### Crystals of space group C2/m and their volume per atom and net spin moment per atom

Listed here are 8 crystals of space group C2/m together with their volume per atom and net spin moment per atom. The calculations used PBE+U as implemented in VASP. The mean atomic mass is not a calculated result. It follows from the formula.

```
crystal	volume per atom (Å³)	net moment per atom (μB)	mean atomic mass (u)
Mn7InO12	10.73	1.40	35
FeNiW2O8	13.31	0.50	51
K2V8O17	13.35	0.30	28
MnAg2Sn2F14	15.17	0.26	41
NaLiVO3	10.29	0.00	21
Li3Co2RuO6	9.41	0.00	28
Na4Fe2NiO6	13.98	0.00	28
KNa7Mn2O6	16.98	0.00	25
```

On the whole, net spin moment per atom follows mean atomic mass: where the mean atomic mass is higher, the net spin moment per atom tends to be larger. FeNiW2O8 and Mn7InO12 go against this: FeNiW2O8 has the higher mean atomic mass of the two (51 u against 35 u), yet its net spin moment per atom is smaller, 0.50 μB against 1.40 μB.